Table of mean nearest-neighbour distance and surface energy for films that contain zinc

Calculations with PET-OMat-S in UPET 0.3.1 gave the mean nearest-neighbour distance and surface energy of 16 films that contain zinc, which are listed in the table.

```
crystal            crystal structure    film  mean nearest-neighbour distance (Å)  surface energy (J/m²)
ZnInAsTe(11-20)                  R3m   6.4 Å                                 2.56                   0.38
MnZn2Au(110)                  P4/mmm   3.9 Å                                 2.68                   1.00
Zn2Cu5(11-20)                   R-3m   6.6 Å                                 2.50                   1.42
LiZn(111)                      Fd-3m   3.5 Å                                 2.60                   1.12
ZnIn2(101)                    I4/mcm   4.4 Å                                 2.85                   0.45
Mg2ZnNiSn2(11-20)                R3m   6.5 Å                                 2.62                   0.80
Zn2TeS(11-20)                    R3m   8.1 Å                                 2.39                   0.17
BaZnO2(10-10)                 P3_121  17.0 Å                                 2.11                   0.75
ZnHgSe2(11-20)                  P3m1   8.5 Å                                 2.49                   0.12
ZnAlInO4(11-20)                  R3m   4.9 Å                                 1.91                   1.15
Sc2ZnAl(110)                 Heusler   4.7 Å                                 2.85                   1.26
ZnS(10-10)                    P6_3mc  13.3 Å                                 2.30                   0.52
Na6ZnSn2(010)                   C2/m  10.9 Å                                 2.95                   0.32
ZnNiSn8(100)                    C222   6.5 Å                                 2.73                   0.30
ZnCdTeSe(11-20)                  R3m   4.3 Å                                 2.52                   0.19
LuZnInNi(110)                  F-43m   4.6 Å                                 2.62                   0.91
```

In this set, the mean nearest-neighbour distance did not follow the surface energy in any clear way. The mean nearest-neighbour distance was largest for Na6ZnSn2(010) and smallest for ZnAlInO4(11-20), with values of 2.95 Å and 1.91 Å.